Films that contain platinum, surface energy, work function and mean nearest-neighbour distance

The surface energy, work function and mean nearest-neighbour distance in this table come from PBE calculations in Quantum ESPRESSO 7.5 and cover 11 films that contain platinum.

| crystal | crystal structure | film | surface energy (J/m²) | work function (eV) | mean nearest-neighbour distance (Å) |
|---|---|---|---|---|---|
| Zr2NiPtSn2(11-20) | R3m | 6.7 Å | 1.755 | 4.2 | 2.63 |
| In2Pt(111) | antifluorite | 3.7 Å | 0.652 | 3.8 | 2.76 |
| Pt3Ir(110) | P4/mmm | 7.9 Å | 2.037 | 5.6 | 2.70 |
| TiPtSi2(100) | Pmn2_1 | 4.0 Å | 1.125 | 4.6 | 2.46 |
| PtMo(100) | Pmma | 4.5 Å | 2.175 | 5.0 | 2.62 |
| Pt2Si(100) | I4/mmm | 9.9 Å | 1.518 | 5.2 | 2.46 |
| Pt4Ru(110) | I4/mmm | 5.9 Å | 2.114 | 5.5 | 2.70 |
| PdPt(110) | I4_1/amd | 8.4 Å | 1.800 | 5.2 | 2.70 |
| ZrPtSi2(100) | Pmn2_1 | 6.1 Å | 1.192 | 4.3 | 2.55 |
| PtPb(10-10) | NiAs type | 7.6 Å | 0.628 | 4.0 | 2.79 |
| NiPt3(111) | Cu3Au type | 4.5 Å | 1.631 | 5.5 | 2.66 |

The highest surface energy in the table belongs to PtMo(100) (2.175 J/m²), the lowest to PtPb(10-10) (0.628 J/m²). As a rule, the higher the surface energy, the larger the work function, although the trend is not strict. One case against the trend: for PtMo(100) the surface energy is 2.175 J/m² and the work function is 5.0 eV, for NiPt3(111) the surface energy is 1.631 J/m² and the work function is 5.5 eV. The higher surface energy here comes with the smaller work function.